# Crystals of space group R32 compared by mean nearest-neighbour distance, band gap and formation energy

For a first look at crystals of space group R32, the table shows the mean nearest-neighbour distance, band gap and formation energy of 15 of them, as calculated with PBE in the unnamed code. One column is different from the rest: the mean atomic mass follows from the formula and is not a calculated result. Keep in mind that band gaps calculated with PBE are usually smaller than measured ones.

| crystal | mean atomic mass (u) | mean nearest-neighbour distance (Å) | band gap (eV) | formation energy (eV/atom) |
|---|---|---|---|---|
| RbLiTa2O6 | 55.0 | 2.135 | 2.3 | −2.549 |
| ScAl2BiO6 | 40.4 | 1.973 | 2.5 | −2.546 |
| Zr3TeS2 | 77.6 | 2.702 | 0.0 | −1.285 |
| In5Sn | 115.5 | 3.338 | 0.0 | 0.022 |
| SrGeS3 | 51.3 | 2.559 | 0.0 | −0.754 |
| Sc4S3O3 | 32.4 | 2.266 | 1.4 | −2.512 |
| YAl2BiO6 | 44.8 | 1.999 | 2.6 | −2.639 |
| SrTi2SnO6 | 39.8 | 2.099 | 1.3 | −2.666 |
| LaYGa2O6 | 46.3 | 2.059 | 3.5 | −2.623 |
| Ga3InO6 | 42.0 | 1.979 | 1.9 | −1.705 |
| GaIn3O6 | 51.0 | 2.103 | 1.1 | −1.555 |
| LaAl2BiO6 | 49.8 | 2.028 | 2.7 | −2.649 |
| LaLuAl2O6 | 46.4 | 1.996 | 4.8 | −3.215 |
| NaBe2BO3F2 | 15.3 | 1.592 | 5.6 | −2.763 |
| Sr3EuSi8 | 53.3 | 2.671 | 0.0 | −0.379 |

- Of all the crystals in the table, In5Sn has the largest mean nearest-neighbour distance, 3.338 Å, and NaBe2BO3F2 has the smallest, 1.592 Å.
- There is a tendency here: a larger mean nearest-neighbour distance usually goes along with a smaller band gap.
- The trend is not followed by LaYGa2O6 and Ga3InO6. The mean nearest-neighbour distance of LaYGa2O6 is larger (2.059 Å, against 1.979 Å for Ga3InO6), while the band gap of LaYGa2O6, at 3.5 eV, is larger than the 1.9 eV of Ga3InO6.
- A similar mean nearest-neighbour distance does not mean a similar band gap: Ga3InO6 and LaLuAl2O6 have 1.979 Å and 1.996 Å, but 1.9 eV and 4.8 eV.